Densities of states near the Fermi level for a set of crystals that contain cadmium

Listed here are 11 crystals that contain cadmium together with their densities of states near the Fermi level. The calculations used LDA (VWN) as implemented in FLEUR MaX-R8.1. The structures used here had earlier been relaxed with r2SCAN. Unlike the other columns, the mean atomic mass needs no calculation beyond the formula.

| crystal | mean atomic mass (u) | DOS within 0.2 eV of the Fermi level (states/eV per atom) |
|---|---|---|
| Hf5Cd (P-62m) | 167.5 | 0.80 |
| HgCdTe2 (P4/mmm) | 142.1 | 0.51 |
| CdSnPb (Fmmm) | 146.1 | 0.45 |
| HgCdSe2 (P4/mmm) | 117.7 | 0.37 |
| InCdCuO3 (P3m1) | 56.5 | 0.36 |
| CdHgS2 (P4/mmm) | 94.3 | 0.29 |
| Cd3TeSeS (P3m1) | 96.0 | 0.24 |
| Cd2SeS (R-3m) | 84.0 | 0.16 |
| Cd3SeO2 (P-3m1) | 74.7 | 0.14 |
| Cd4SeS3 (C2/m) | 78.1 | 0.11 |
| SrCdO2 (P4/mmm) | 58.0 | 0.09 |

Density of states near the Fermi level ranges from 0.09 states/eV per atom for SrCdO2 up to 0.80 states/eV per atom for Hf5Cd. Crystals with a higher density of states near the Fermi level mostly have a higher mean atomic mass as well. Compare InCdCuO3 with Cd2SeS. InCdCuO3 has the higher density of states near the Fermi level, 0.36 states/eV per atom against 0.16 states/eV per atom, and still its mean atomic mass of 56.5 u is lower than the 84.0 u of Cd2SeS.